Listed below are the densities of states near the Fermi level of 10 crystals that contain nickel, as calculated in VASP with rSCAN. The calculations were performed on crystal structures that had first been relaxed with r2SCAN. The mean atomic mass listed in the table is not a result of the calculations but follows directly from the chemical formula.

```
crystal           DOS within 0.2 eV of the Fermi level (states/eV per atom)  mean atomic mass (u)
NiIr2 (Immm)                                                          1.084                147.71
TiFeNiPt (P4mm)                                                       0.760                 89.37
In4Ni5Sn (Cm)                                                         0.637                 87.15
Ni3Au3Sn2 (Pm)                                                        0.496                125.55
CoNiSi2 (P2_1)                                                        0.389                 43.45
ZrNi2PtSi4 (Pm)                                                       0.373                 64.50
NiPdSi2 (Pmn2_1)                                                      0.285                 55.32
Ni4SiGe3 (Pm)                                                         0.265                 60.09
Al3NiRu2 (Cmmm)                                                       0.232                 56.96
Ni2RuSi6 (P-3m1)                                                      0.229                 43.00
```

A tendency can be observed for the density of states near the Fermi level to be higher in crystals whose mean atomic mass is higher, though not without exceptions. Ni4SiGe3 departs from this tendency: its mean atomic mass is higher than that of CoNiSi2 (60.09 u against 43.45 u), yet its density of states near the Fermi level is lower (0.265 states/eV per atom against 0.389 states/eV per atom).